For 9 crystals of space group R-3m I ran r2SCAN calculations in the unnamed plane-wave code. The table shows the resulting Fermi velocity and mean nearest-neighbour distance. I didn't compute the mean atomic mass. It is simply worked out from the formula.

\begin{tabular}{lrrr}
\hline
crystal & mean Fermi velocity (×10⁵ m/s) & mean atomic mass (u) & mean nearest-neighbour distance (Å) \\
\hline
MgTi & 2.62 & 36.09 & 2.9189 \\
Nb2C & 3.75 & 65.94 & 2.1822 \\
CuAuO2 & 3.46 & 73.13 & 1.8906 \\
Al2BiP & 9.90 & 73.48 & 2.6584 \\
TaMoN2 & 5.50 & 76.23 & 2.1730 \\
HfWC2 & 6.34 & 96.59 & 2.2227 \\
La2C & 4.06 & 96.61 & 2.5997 \\
AlInTe2 & 7.27 & 99.25 & 2.9675 \\
GaInSb2 & 9.11 & 107.02 & 2.9191 \\
\hline
\end{tabular}

Of all the entries, Al2BiP comes out with the highest Fermi velocity (9.90 ×10⁵ m/s), while the lowest Fermi velocity belongs to MgTi (2.62 ×10⁵ m/s). I see a tendency for a higher Fermi velocity to come with a higher mean atomic mass, with a few entries that don't follow it. One case that doesn't fit is Al2BiP compared with La2C. The Fermi velocity of Al2BiP is 9.90 ×10⁵ m/s and that of La2C is 4.06 ×10⁵ m/s, but the mean atomic mass of Al2BiP (73.48 u) is lower than the 96.61 u of La2C.